This table contains 19 films that contain fluorine and their electron affinity, ionisation energy and minimum direct gap, each calculated with HSE06@PBE in GPAW 26.7.0. Prior to these calculations, the structures were relaxed with PBE.

| crystal | crystal structure | film | electron affinity (eV) | ionisation energy (eV) | minimum direct gap (eV) |
|---|---|---|---|---|---|
| LuF3(11-20) | P-3m1 | 5.8 Å | 1.37 | 10.5 | 9.2 |
| LiHF2(11-20) | R-3m | 7.6 Å | 1.03 | 10.5 | 9.5 |
| Li2HfF6(11-20) | P-31m | 5.0 Å | 1.14 | 10.3 | 9.2 |
| K2SiF6(110) | Fm-3m | 8.8 Å | 1.37 | 10.1 | 8.8 |
| KNaY2F8(11-20) | – | 8 Å, Na at the surface | 1.22 | 9.8 | 8.6 |
| MgF2(001) | rutile | 4.6 Å | 1.70 | 9.5 | 7.8 |
| Rb2SnF6(10-10) | P-3m1 | 21.4 Å | 1.75 | 9.3 | 7.6 |
| BaSrF4(100) | Pmn2_1 | 8.0 Å | 0.90 | 8.8 | 7.9 |
| BaF2(010) | Pnma | 8.2 Å | 0.86 | 8.6 | 7.8 |
| PbF2(111) | fluorite | 3.5 Å | 3.06 | 8.1 | 5.9 |
| KF(001) | – | 14 Å, K at the surface | 0.67 | 7.8 | 7.1 |
| Rb2K3F5(001) | – | 14 Å, Rb at the surface | 0.60 | 7.2 | 6.7 |
| SnF2(001) | P4_12_12 | 8.5 Å | 1.76 | 6.6 | 5.4 |
| LaOF(110) | half-Heusler | 10.2 Å | 0.77 | 5.9 | 5.3 |
| Al4N3F3(100) | C2 | 12.3 Å | 2.86 | 5.7 | 2.9 |
| Na4H3F(110) | P4/mmm | 9.6 Å | 0.78 | 5.1 | 4.4 |
| BaZnPF(100) | P4/nmm | 8.3 Å | 2.34 | 4.3 | 2.0 |
| Sr2ZnCdP2F2(100) | – | 8 Å, Cd at the surface | 2.91 | 4.0 | 1.1 |
| Cs2HF(11-20) | R-3m | 6.6 Å | 0.73 | 3.8 | 3.1 |

The minimum direct gap is mostly larger where the ionisation energy is higher, though not in every case. The tendency does not hold for BaZnPF(100) and Cs2HF(11-20). Although BaZnPF(100) has the higher ionisation energy, 4.3 eV compared with 3.8 eV, its minimum direct gap of 2.0 eV is smaller than the 3.1 eV of Cs2HF(11-20). The largest minimum direct gap in the table belongs to LiHF2(11-20), at 9.5 eV. The smallest minimum direct gap belongs to Sr2ZnCdP2F2(100), at 1.1 eV.